Density, volume per atom, formation energy and electron–phonon coupling constant for a set of crystals that contain carbon

For 10 crystals that contain carbon, the table gives density, volume per atom, formation energy and electron–phonon coupling constant as calculated with r2SCAN in the unnamed code.

```
crystal          density (g/cm³)  volume per atom (Å³)  formation energy (eV/atom)  electron–phonon coupling λ
TiNbCN (I4_1md)              6.6                10.444                       -1.26                       0.749
TiNbCN (R3m)                 6.6                10.431                       -1.25                       0.734
HfTi2C3 (Immm)               7.8                10.967                       -1.03                       0.229
Ti2AlC (R-3m)                4.0                13.926                       -0.78                       0.190
TiNbAlC (P-3m1)              5.2                14.221                       -0.73                       0.198
TiV2C (Cmcm)                 5.9                11.450                       -0.47                       0.533
TiTaC2 (P-4m2)               7.8                13.541                       -0.36                       0.349
NbAlWC (P-6m2)               9.5                13.825                       -0.33                       0.411
TiAlC2 (R-3m)                4.1                 9.931                       -0.24                       0.514
VMo2SiC4 (P3m1)              5.6                11.847                        0.18                       0.637
```

- As a rule, where the volume per atom is larger, the electron–phonon coupling constant is smaller.
- Exceptions exist. For TiNbCN (I4_1md), the volume per atom is 10.444 Å³ and the electron–phonon coupling constant 0.749, for TiAlC2 they are 9.931 Å³ and 0.514, so the volume per atom of TiNbCN (I4_1md) is larger while its electron–phonon coupling constant is larger.
- For the 4 crystals that contain aluminium, the mean electron–phonon coupling constant is 0.328. For the rest it is 0.538.
- The electron–phonon coupling constant ranges from 0.190 for Ti2AlC to 0.749 for TiNbCN (I4_1md).